The calculations covered 12 elemental crystals. They were done in VASP 6.6.1 with PBE. The table records the density and volume per atom for each.

```
crystal,structure,density (g/cm³),volume per atom (Å³)
Gd,diamond,6.1,42.7
Si,Pm,2.3,20.2
Ba,Fmmm,3.6,63.4
Sn,P4_122,5.5,36.0
B,P3_221,2.3,7.9
Sb,Fmmm,7.4,27.2
Se,P-3m1,5.1,25.6
Si,P4/mbm,2.7,17.2
Nb,Fmmm,8.5,18.1
Sr,C2/c,2.7,54.7
K,Fm-3m,0.7,88.2
Sc,R-3m,3.0,24.6
```

The volume per atom was largest for K (88.2 Å³) and smallest for B (7.9 Å³). Knowing the volume per atom did not help to predict the density here. The two were not clearly related. The rule is simple. Take the mean atomic mass in u. Divide it by the volume per atom in Å³. Multiply by 1.6605 to get the density in g/cm³.